## Calculated values for films that contain oxygen: electron affinity and band gap

Here we turn to 8 films that contain oxygen. Their electron affinity and band gap, as listed in the table, come from calculations with HSE06@PBE performed in GPAW. For the structures themselves, a prior relaxation with PBEsol was used.

\begin{tabular}{lrrrr}
\hline
crystal & crystal structure & film & electron affinity (eV) & band gap (eV) \\
\hline
Y2Si2O7(010) & P2\_1/c & 16.2 Å & 1.910 & 5.967 \\
Zr3Hf2O10(001) & – & 8 Å, Hf at the surface & 1.500 & 5.053 \\
LiAlO2(11-20) & R-3m & 7.0 Å & 2.034 & 4.914 \\
CdSO4(100) & Pmn2\_1 & 9.8 Å & 4.148 & 4.863 \\
ZnBeO2(110) & I-42d & 4.5 Å & 3.171 & 4.557 \\
BaLa2ZrO6(001) & P2\_1/c & 6.0 Å & 1.629 & 4.249 \\
Zn2GeSn2O8(100) & C2/m & 5.2 Å & 4.578 & 3.857 \\
BaO(001) & rock salt & 16.8 Å & 0.907 & 3.351 \\
\hline
\end{tabular}

Within this set, Zn2GeSn2O8(100) shows the largest electron affinity and BaO(001) the smallest. In this set, knowing the band gap of a crystal says little about its electron affinity. Consider LiAlO2(11-20) and CdSO4(100). Their band gap is practically the same, 4.914 eV against 4.863 eV, but their electron affinity is not, at 2.034 eV against 4.148 eV.